# Minimum direct gaps of crystals that contain hafnium

For 13 crystals that contain hafnium, we calculated the minimum direct gaps with PW91, using GPAW 26.7.0. The results are collected in the table below. The geometries used here come from an earlier relaxation with PBE. The mean atomic mass is not a result of the calculations. It follows directly from the formula.

```json
[
  {"crystal": "HfTi2Pb3O9 (P-3m1)", "minimum direct gap (eV)": 2.262, "mean atomic mass (u)": 69},
  {"crystal": "Hf3TiO8 (Amm2)", "minimum direct gap (eV)": 2.864, "mean atomic mass (u)": 59},
  {"crystal": "HfSnPb2O6 (P4mm)", "minimum direct gap (eV)": 2.538, "mean atomic mass (u)": 81},
  {"crystal": "MgHfO3 (R3m)", "minimum direct gap (eV)": 2.736, "mean atomic mass (u)": 50},
  {"crystal": "SrHf2PbO6 (I4mm)", "minimum direct gap (eV)": 3.607, "mean atomic mass (u)": 75},
  {"crystal": "HfSi2O6 (C222)", "minimum direct gap (eV)": 5.250, "mean atomic mass (u)": 37},
  {"crystal": "HfSnPb2O6 (Pmm2)", "minimum direct gap (eV)": 2.223, "mean atomic mass (u)": 81},
  {"crystal": "Hf3Ge3N8 (R3)", "minimum direct gap (eV)": 1.240, "mean atomic mass (u)": 62},
  {"crystal": "HfSiC2 (P3m1)", "minimum direct gap (eV)": 0.941, "mean atomic mass (u)": 58},
  {"crystal": "HfO2 (Pca2_1)", "minimum direct gap (eV)": 4.569, "mean atomic mass (u)": 70},
  {"crystal": "HfO2 (fluorite)", "minimum direct gap (eV)": 3.786, "mean atomic mass (u)": 70},
  {"crystal": "HfO2 (I4_1/amd)", "minimum direct gap (eV)": 4.649, "mean atomic mass (u)": 70},
  {"crystal": "Zr3HfO8 (I-42m)", "minimum direct gap (eV)": 4.238, "mean atomic mass (u)": 48}
]
```

At the top of the range in minimum direct gap sits HfSi2O6 with 5.250 eV, and at the bottom HfSiC2 with 0.941 eV. We see no clear connection between the minimum direct gap and the mean atomic mass among these crystals.